Calculated values of the volume per atom and density are given below for 6 crystals of space group P6/mmm that contain gallium. They were obtained with PBE, using the unnamed plane-wave code. The column of mean atomic masses is derived from the formulae and does not depend on the calculations.

```json
[
  {"crystal": "Sc3Ga2As", "mean atomic mass (u)": 58.2, "volume per atom (Å³)": 32.26, "density (g/cm³)": 3.00},
  {"crystal": "GaAs3", "mean atomic mass (u)": 73.6, "volume per atom (Å³)": 25.03, "density (g/cm³)": 4.88},
  {"crystal": "NaGa2", "mean atomic mass (u)": 54.1, "volume per atom (Å³)": 21.42, "density (g/cm³)": 4.20},
  {"crystal": "Al2Ga", "mean atomic mass (u)": 41.2, "volume per atom (Å³)": 18.31, "density (g/cm³)": 3.74},
  {"crystal": "Ga2F", "mean atomic mass (u)": 52.8, "volume per atom (Å³)": 16.59, "density (g/cm³)": 5.29},
  {"crystal": "Ga2B", "mean atomic mass (u)": 50.1, "volume per atom (Å³)": 14.60, "density (g/cm³)": 5.70}
]
```

The values of the volume per atom extend from 14.60 Å³, obtained for Ga2B, up to 32.26 Å³, obtained for Sc3Ga2As. The density tends to be lower where the volume per atom is larger. An exception is provided by GaAs3 and Al2Ga. The volume per atom is larger for GaAs3, at 25.03 Å³ compared with 18.31 Å³, yet the density of GaAs3 is higher, at 4.88 g/cm³ compared with 3.74 g/cm³. Despite the larger volume per atom of GaAs3, its density exceeds that of Al2Ga. This follows wholly from the heavier atoms of GaAs3, whose mean atomic mass is 73.6 u, compared with 41.2 u for Al2Ga.